**Table of band gap and surface energy for films that contain lead**

For 8 films that contain lead, the table gives the band gap and surface energy as calculated with PBEsol in Quantum ESPRESSO.

| crystal | crystal structure | film | band gap (eV) | surface energy (J/m²) |
|---|---|---|---|---|
| Pb2TeSe(11-20) | R-3m | 6.6 Å | 0.0 | 0.542 |
| Pb6SeS5(010) | C2/m | 18.9 Å | 0.0 | 0.478 |
| BaPbS2(11-20) | R-3m | 4.3 Å | 2.5 | 0.365 |
| Ge2Sn3Pb(010) | Imm2 | 20.1 Å | 0.0 | 0.720 |
| PtPb4(101) | P4/nbm | 6.7 Å | 0.0 | 0.477 |
| MoPb2(0001) | P6_222 | 15.1 Å | 0.0 | 0.741 |
| SnPb4Se5(100) | I4/mmm | 8.6 Å | 0.7 | 0.354 |
| SnPbTeSe(11-20) | R3m | 6.6 Å | 0.3 | 0.453 |

- Of all entries, MoPb2(0001) has the highest surface energy and SnPb4Se5(100) the lowest surface energy, with 0.741 J/m² and 0.354 J/m².
- Crystals with a higher surface energy tend to have a smaller band gap.
- BaPbS2(11-20) runs against this tendency: its surface energy is higher than that of SnPb4Se5(100) (0.365 J/m² vs. 0.354 J/m²), but its band gap is larger (2.5 eV vs. 0.7 eV).